This table collects minimum optical phonon frequency, elastic constant C12 and maximum zone-centre phonon frequency without LO shift for 19 crystals of space group P4/mmm that contain nickel, all obtained from PET-OMat-S calculations in UPET.

| crystal | min. optical phonon at Γ (cm⁻¹) | C12 (GPa) | max. phonon at Γ, no LO shift (cm⁻¹) |
|---|---|---|---|
| FeNiAu2 | 76.87 | 111.3 | 206 |
| HfNiSi2 | −84.62 | 117.5 | 330 |
| TiNbAl2Ni4 | 63.52 | 97.3 | 326 |
| MnNi9Pt2 | 81.50 | 157.5 | 272 |
| La2NiGeO6 | 37.38 | 87.6 | 689 |
| Zr2NiPt | 60.42 | 138.2 | 215 |
| Mn4Ni5Pt | 68.75 | 193.8 | 251 |
| Fe5Ni2Pt3 | 46.19 | 45.5 | 268 |
| Fe5Ni4Pt | 57.75 | −18.4 | 273 |
| In2Ni | 67.17 | 34.8 | 197 |
| CoNi3 | 203.15 | 250.0 | 250 |
| Fe2NiRh | 93.55 | 183.3 | 242 |
| MnFe5Co2Ni2 | 85.78 | 146.4 | 269 |
| Ni2HgSi | 56.52 | 124.4 | 319 |
| Fe5Co2Ni2Pt | 69.47 | 187.6 | 255 |
| NiCu2Ag | 121.85 | 119.4 | 232 |
| Ti3Ni2Mo | 89.72 | 155.3 | 287 |
| AlNi6Au | 111.01 | 161.7 | 328 |
| Mn3NiAs | −146.47 | −1.9 | 442 |

The elastic constant C12 ranges from −18.4 GPa for Fe5Ni4Pt to 250.0 GPa for CoNi3. Sorting by elastic constant C12 shows a tendency: a higher elastic constant C12 is usually paired with a higher minimum optical phonon frequency.

One exception is Mn4Ni5Pt against NiCu2Ag: Mn4Ni5Pt has the higher elastic constant C12 (193.8 GPa against 119.4 GPa), yet its minimum optical phonon frequency is lower (68.75 cm⁻¹ against 121.85 cm⁻¹). With an elastic constant C12 of 117.5 GPa for HfNiSi2 and 119.4 GPa for NiCu2Ag, the two are almost equal in elastic constant C12. Their minimum optical phonon frequency, at −84.62 cm⁻¹ and 121.85 cm⁻¹, is not. The 3 crystals that contain cobalt have a mean elastic constant C12 of 194.7 GPa. The others average 106.7 GPa.

Phonon frequencies listed as negative are imaginary. A structure with any such frequency is not stable in this form. These calculations do not show whether all of these crystals can be made. Some exist only on paper.